**Table of maximum zone-centre phonon frequency without LO shift, density and minimum optical phonon frequency for crystals of space group Pm**

Maximum zone-centre phonon frequency without LO shift, density and minimum optical phonon frequency were calculated for 14 crystals of space group Pm with PET-OMat-S+D3(BJ) in UPET 0.3.1 and are collected below.

```
crystal        max. phonon at Γ, no LO shift (cm⁻¹)  density (g/cm³)  min. optical phonon at Γ (cm⁻¹)
Mn2Cd4Te3Se3                                 215.49             5.42                               22
In8Se5S3                                     277.12             5.17                               19
GaInSe2                                      279.06             5.26                               18
Ga2In2Sb2AsP                                 307.54             5.34                               18
ZrSnSe2S2                                    313.45             5.01                               48
GeSnSe2S2                                    324.87             5.06                               72
MnCdCu4Si2Se8                                413.14             5.33                               35
Al2AsP                                       437.21             3.09                               65
Al2InBSb4                                    501.54             5.07                               40
Ga2B2Sb2AsP                                  585.54             5.38                               50
YAlGa2N4                                     717.03             5.08                              112
AlGa3In4N8                                   735.86             6.25                               72
NbVO5                                        822.69             4.23                             −398
Ta3B3N8                                     1335.00             7.36                             −135
```

Of all entries, Ta3B3N8 has the highest density and Al2AsP the lowest (7.36 g/cm³ and 3.09 g/cm³). Checked minimum optical phonon frequency against density: no clear connection in these data. Crystals that contain nitrogen: 3, mean density 6.23 g/cm³. All others: mean 4.94 g/cm³.

In the table below, a negative phonon frequency stands for an imaginary one. Where such a value appears, the structure is not stable as given.